# Computed density and volume per atom for crystals of space group Pmmm

Calculated values, PET-MAD-S 1.6 in UPET 0.3.1: density and volume per atom for 9 crystals of space group Pmmm, one row per crystal. The mean atomic mass is fixed by the formula, so it is not part of the calculated results. A caveat: calculations of this kind don't show which of these crystals can be made, and a few exist only in theory.

```
crystal	density (g/cm³)	mean atomic mass (u)	volume per atom (Å³)
Mg3ZnO4	4.5	25.29	9.393
Nb4P3C	6.5	59.57	15.145
NbVSiGe	6.7	61.14	15.136
GaIn3P4	5.5	67.26	20.298
NbCoAgRh	10.5	90.65	14.380
ZrTa7Si8	10.3	98.91	16.003
Ta3As5	11.2	114.68	17.074
WMo	14.6	139.90	15.886
AlAuPt10As2	17.3	166.04	15.978
```

Of all rows, AlAuPt10As2 shows the highest density, at 17.3 g/cm³. The lowest density belongs to Mg3ZnO4, at 4.5 g/cm³. The mean atomic mass and the density tend to rise together in this table, although a few rows break the pattern. GaIn3P4 and Nb4P3C do not fit the trend: mean atomic mass 67.26 u against 59.57 u, yet density 5.5 g/cm³ against 6.5 g/cm³, so the density of GaIn3P4 is lower. For GaIn3P4 the volume per atom is 20.298 Å³, against 15.145 Å³ for Nb4P3C. This is why GaIn3P4 is less dense, even with its heavier atoms.